Computed minimum direct gaps for a set of crystals that contain silicon

Calculations with LDA in GPAW 26.7.0 supply the minimum direct gaps of the 8 crystals that contain silicon gathered in the following table. Prior to the calculations, PBE was used to relax the crystal structures. Unlike the other columns, the mean atomic mass comes from the formula, not from the calculations.

| crystal | structure | mean atomic mass (u) | minimum direct gap (eV) |
|---|---|---|---|
| SiO2 | P6_322 | 20.0 | 6.241 |
| SiO2 | Pbcn | 20.0 | 5.264 |
| Si3N4 | P6_3/m | 20.0 | 4.291 |
| NaGaSi2O6 | C2/c | 24.5 | 3.998 |
| Si3GeO8 | Immm | 23.7 | 3.233 |
| SnSiO4 | C222_1 | 35.1 | 2.790 |
| Si5Ge | P3m1 | 35.5 | 1.056 |
| SiSn3O8 | C2/m | 42.7 | 0.705 |

Between SiSn3O8 and SiO2 (P6_322) lies the full spread in minimum direct gap, from 0.705 eV to 6.241 eV. Broadly, the mean atomic mass and the minimum direct gap move in opposite directions, with some exceptions. For NaGaSi2O6, the mean atomic mass of 24.5 u exceeds the 23.7 u of Si3GeO8, yet its minimum direct gap is larger, 3.998 eV against 3.233 eV, contrary to the trend.